Calculated values of the mean nearest-neighbour distance and density for 16 elemental crystals are summarized below. The calculations used PBE+D3(BJ) as implemented in VASP.

| crystal | mean nearest-neighbour distance (Å) | density (g/cm³) |
|---|---|---|
| Sn (Pm-3m) | 3.045 | 7.0 |
| As (hcp) | 2.731 | 6.3 |
| I (Fmmm) | 3.195 | 5.2 |
| Cd (fcc) | 3.114 | 8.7 |
| Zn (hcp) | 2.621 | 7.6 |
| Cd (hcp) | 3.041 | 8.8 |
| Sn (fcc) | 3.359 | 7.4 |
| Te (Cmmm) | 3.150 | 6.8 |
| Te (P3_121) | 2.917 | 6.6 |
| P (R-3m) | 2.295 | 3.4 |
| S (P3_121) | 2.077 | 2.2 |
| Tl (hcp) | 3.415 | 11.5 |
| Te (C2/m) | 3.129 | 6.8 |
| Cs (fcc) | 5.389 | 2.0 |
| Sn (diamond) | 2.846 | 5.6 |
| Te (P4/mmm) | 3.136 | 6.8 |

The data give no clear sign that the mean nearest-neighbour distance depends on the density. The highest density in the table belongs to Tl (11.5 g/cm³), and the lowest to Cs (2.0 g/cm³).